Here we collect the volume per atom, density and density of states near the Fermi level of 11 crystals of two elements. Every value was calculated with PBEsol, using GPAW 26.7.0.

```
crystal	volume per atom (Å³)	density (g/cm³)	DOS within 0.2 eV of the Fermi level (states/eV per atom)
TaB (Cmcm)	11.126	14.3	0.207
Ni3Sb (Cu3Au type)	12.431	9.9	0.876
Cu2Pt (P2_1/m)	12.832	13.9	0.449
Fe2S3 (R-3c)	13.261	5.2	0.601
Ti3Cu (Cu3Au type)	15.063	5.7	1.680
LiHg (R-3m)	19.461	8.9	0.319
TaRu (R-3m)	15.727	14.9	1.175
NaHg (Cmcm)	24.714	7.5	0.367
NbV (CsCl type)	15.311	7.8	1.788
Ti2Pd3 (Cmcm)	15.088	9.1	0.800
Cu3Rh (Cmme)	12.337	9.9	0.718
```

The density does not follow the density of states near the Fermi level in any obvious way across this set of crystals. Of all the crystals in the table, NbV has the highest density of states near the Fermi level at 1.788 states/eV per atom, while TaB has the lowest density of states near the Fermi level at 0.207 states/eV per atom.